Films with (11-20) faces: mean nearest-neighbour distance and band gap

The following table gives calculated values of mean nearest-neighbour distance and band gap for 8 films with (11-20) faces. All calculations used PBE and were run in GPAW.

```
crystal,crystal structure,film,mean nearest-neighbour distance (Å),band gap (eV)
GaAlP2(11-20),P3m1,3.8 Å,2.32,2.119
In2TeC(11-20),R3m,4.0 Å,2.31,1.049
AlInSbAs(11-20),R3m,8.7 Å,2.60,0.919
Be(11-20),hcp,10.2 Å,2.18,0.000
LiCuPb(11-20),P6_3/mmc,4.7 Å,2.71,0.000
CoAuAs2(11-20),P-3m1,3.8 Å,2.39,0.000
TaNbC2(11-20),P-6m2,9.2 Å,2.17,0.000
HgSbTe2(11-20),P-6m2,7.7 Å,2.89,0.000
```

The mean nearest-neighbour distance is largest for HgSbTe2(11-20) and smallest for TaNbC2(11-20), at 2.89 Å and 2.17 Å respectively. No clear trend connects the mean nearest-neighbour distance with the band gap for these crystals. Compare GaAlP2(11-20) and In2TeC(11-20). Their mean nearest-neighbour distances are close (2.32 Å and 2.31 Å), while their band gaps are not (2.119 eV and 1.049 eV).